Listed below are 13 titanium-doped crystals with their change in volume per atom and distance to the site's neighbours, as obtained from PBEsol calculations in VASP.

```
crystal,crystal structure,defect,change in volume (%),mean distance to neighbours (Å)
GeO2,P4_2/mnm,"Ti-doped, cell of 24 atoms",1.4,1.9392
Al5As2P3,R3m,"Ti-doped, cell of 30 atoms",0.4,2.4482
MnAuSb,half-Heusler,"Ti-doped, cell of 24 atoms",0.1,2.7556
WMo2,I4/mmm,"Ti-doped, cell of 27 atoms",0.0,2.7292
VAlSe4,I-4,"Ti-doped, cell of 30 atoms",-0.1,2.3840
TaNbP2,P-6m2,"Ti-doped, cell of 36 atoms",-0.1,2.5053
ScGaO3,R3c,"Ti-doped, cell of 40 atoms",-0.3,2.0530
Ta2NbIr,Heusler,"Ti-doped, cell of 32 atoms",-0.4,2.7643
NbB2,P6/mmm,"Ti-doped, +1.2% biaxial strain in the (0001) plane, cell of 24 atoms",-0.6,2.4080
Zr3HfO8,I-42m,"Ti-doped, cell of 24 atoms",-0.7,1.8802
YSc2InN4,P4mm,"Ti-doped, cell of 32 atoms",-0.9,2.2116
Ba2ScNbO6,Fm-3m,"Ti-doped, cell of 40 atoms",-1.3,2.0259
Ni3Sn2S2,R-3m,"Ti-doped, cell of 28 atoms",-2.0,2.6738
```

The largest distance to the site's neighbours in the table belongs to Ti-doped Ta2NbIr (2.7643 Å), the smallest distance to the site's neighbours to Ti-doped Zr3HfO8 (1.8802 Å). No clear relation between distance to the site's neighbours and change in volume per atom is seen in this table. The 4 crystals that contain oxygen have a mean distance to the site's neighbours of 1.9746 Å, the remaining ones a mean of 2.5422 Å.